Crystals that contain bismuth: formation energy and mean nearest-neighbour distance

The table lists the formation energy and mean nearest-neighbour distance of 19 crystals that contain bismuth, calculated with r2SCAN in GPAW 26.7.0. The mean atomic mass is derived from the formula of each crystal and is not a calculated quantity.

| crystal | structure | formation energy (eV/atom) | mean atomic mass (u) | mean nearest-neighbour distance (Å) |
|---|---|---|---|---|
| In2Bi | antifluorite | 0.093 | 146.21 | 3.2230 |
| CuAgPdBi | F-43m | 0.085 | 121.70 | 2.8628 |
| Rh2Bi | antifluorite | 0.067 | 138.27 | 2.6775 |
| Ge2BiSbTe5 | Cm | -0.072 | 123.78 | 2.8104 |
| In2BiP | P-4m2 | -0.151 | 117.40 | 2.6817 |
| ScInBiN3 | I4mm | -0.261 | 68.46 | 2.2426 |
| Ga4BiAs3 | Pmm2 | -0.316 | 89.08 | 2.4966 |
| KSnBi | P6_3mc | -0.348 | 122.26 | 3.2066 |
| KZnBi | P4/nmm | -0.353 | 104.49 | 3.0867 |
| CuBiO2 | Pma2 | -0.717 | 76.13 | 1.9692 |
| LiBiS2 | P4/mmm | -0.795 | 70.01 | 2.7158 |
| CaMg2BiAs | P3m1 | -0.882 | 74.52 | 2.8269 |
| BiO2 | P4_2/mnm | -1.002 | 80.33 | 2.2185 |
| Ca4BiAs | I4mm | -1.003 | 74.04 | 3.1004 |
| Cs2AgBiBr6 | Fm-3m | -1.426 | 106.21 | 3.0612 |
| Rb2AgBiCl6 | Fm-3m | -1.530 | 70.05 | 2.8962 |
| Cs2AgBiCl6 | Fm-3m | -1.589 | 79.54 | 2.9208 |
| AlBiO3 | R3c | -2.236 | 56.79 | 1.9533 |
| NaBiF6 | Fm-3m | -2.337 | 43.24 | 2.0317 |

Of the crystals listed, In2Bi has the highest formation energy (0.093 eV/atom) and NaBiF6 the lowest formation energy (-2.337 eV/atom). Where the mean atomic mass is higher, the formation energy is usually higher as well. The tendency does not hold for Cs2AgBiBr6 and ScInBiN3. The mean atomic mass of Cs2AgBiBr6 is higher, 106.21 u against 68.46 u, but its formation energy, -1.426 eV/atom, is lower than that of ScInBiN3, -0.261 eV/atom. Averaged over the 3 crystals that contain indium, the formation energy is -0.106 eV/atom, against -0.903 eV/atom for the rest. The mean atomic mass of KZnBi (104.49 u) is close to that of Cs2AgBiBr6 (106.21 u), whereas the formation energy differs markedly, at -0.353 eV/atom and -1.426 eV/atom.